Calculations with revPBE in VASP gave the density of states near the Fermi level and net spin moment per atom shown here for 11 crystals of four elements. The calculations used structures previously relaxed with PBE. Mean atomic mass: obtained from the formula, not computed.

```
crystal     structure  DOS within 0.2 eV of the Fermi level (states/eV per atom)  mean atomic mass (u)  net moment per atom (μB)
Al4CoNi2Pt     I4/mmm                                                      0.474                 59.92                      0.13
Ba2LaIrO6         R-3                                                      0.376                 70.18                      0.20
Fe2NiRuB2        Fmm2                                                      0.792                 48.85                      0.81
FeMoPbP            Pm                                                      0.533                 97.49                      0.24
FeMoSbP            Pm                                                      0.751                 76.13                      0.27
FeMoBiP            Pm                                                      0.805                 97.94                      0.32
Fe2NiPtB2        Fmm2                                                      0.691                 64.51                      0.76
Ba2MoPbO6      P4/mmm                                                      0.358                 67.38                      0.06
Cr2FeSe2S2       C2/m                                                      0.543                 54.56                      0.29
Fe2CoNiB2        Fmm2                                                      0.900                 41.82                      0.86
Ba2MnNiO6      P4/mmm                                                      0.981                 48.43                      0.41
```

A larger net spin moment per atom mostly goes with a higher density of states near the Fermi level in this set. The tendency does not hold in every case. Compare Fe2NiRuB2 and Ba2MnNiO6: the former has the larger net spin moment per atom (0.81 μB against 0.41 μB), but its density of states near the Fermi level is lower (0.792 states/eV per atom against 0.981 states/eV per atom).